Comparison of crystals of space group P3m1 by elastic constant C44, minimum optical phonon frequency, elastic constant C12 and elastic constant C33

Below are 9 crystals of space group P3m1 with their elastic constant C44, minimum optical phonon frequency, elastic constant C12 and elastic constant C33, each calculated in SevenNet using SevenNet-0.

| crystal | C44 (GPa) | min. optical phonon at Γ (cm⁻¹) | C12 (GPa) | C33 (GPa) |
|---|---|---|---|---|
| AuSbTe2 | 0.8 | 12.25 | 38 | 42 |
| Hg4TeSe3 | 7.4 | 15.26 | 36 | 58 |
| Cd5HgSe2S4 | 12.1 | 19.57 | 41 | 75 |
| Mg2Cd2TeSe3 | 11.6 | 29.57 | 34 | 66 |
| GaInBAs3 | 17.7 | 41.63 | 43 | 120 |
| Ca4As2S | 8.1 | 42.46 | 31 | 42 |
| ZnCo3Si5 | 5.6 | 47.13 | 155 | 174 |
| Mg3Se2S | 14.2 | 50.70 | 36 | 89 |
| TiMoC | 82.4 | 210.15 | 119 | 363 |

Across the table, elastic constants C33 and minimum optical phonon frequencies mostly rise together. Exceptions exist, among them Cd5HgSe2S4 and Ca4As2S. The elastic constant C33 of Cd5HgSe2S4 is higher (75 GPa versus 42 GPa), while its minimum optical phonon frequency is lower (19.57 cm⁻¹ versus 42.46 cm⁻¹).